### Crystals with the half-Heusler structure that contain antimony and their mean nearest-neighbour distance and formation energy

We worked through 9 crystals with the half-Heusler structure that contain antimony in SevenNet, computing the mean nearest-neighbour distance and formation energy of each with SevenNet-l3i5, and the results went into the table below.

```json
[
  {"crystal": "YPtSb", "mean nearest-neighbour distance (Å)": 2.87, "formation energy (eV/atom)": -1.227},
  {"crystal": "ScPtSb", "mean nearest-neighbour distance (Å)": 2.77, "formation energy (eV/atom)": -1.187},
  {"crystal": "ScNiSb", "mean nearest-neighbour distance (Å)": 2.65, "formation energy (eV/atom)": -0.909},
  {"crystal": "MgPtSb", "mean nearest-neighbour distance (Å)": 2.75, "formation energy (eV/atom)": -0.718},
  {"crystal": "MnPtSb", "mean nearest-neighbour distance (Å)": 2.70, "formation energy (eV/atom)": -0.395},
  {"crystal": "NbFeSb", "mean nearest-neighbour distance (Å)": 2.58, "formation energy (eV/atom)": -0.344},
  {"crystal": "TaFeSb", "mean nearest-neighbour distance (Å)": 2.58, "formation energy (eV/atom)": -0.283},
  {"crystal": "VFeSb", "mean nearest-neighbour distance (Å)": 2.51, "formation energy (eV/atom)": -0.249},
  {"crystal": "HfCoSb", "mean nearest-neighbour distance (Å)": 2.72, "formation energy (eV/atom)": 0.240}
]
```

For formation energy, the range ran from -1.227 eV/atom for YPtSb up to 0.240 eV/atom for HfCoSb. We saw formation energy run against mean nearest-neighbour distance in the main, so that a larger mean nearest-neighbour distance usually went with a lower formation energy. Take HfCoSb and NbFeSb. HfCoSb had a larger mean nearest-neighbour distance (2.72 Å vs. 2.58 Å) but a higher formation energy (0.240 eV/atom vs. -0.344 eV/atom), which went against the trend. Among the 4 crystals that contain platinum, the average formation energy was -0.882 eV/atom, against -0.309 eV/atom among all the others.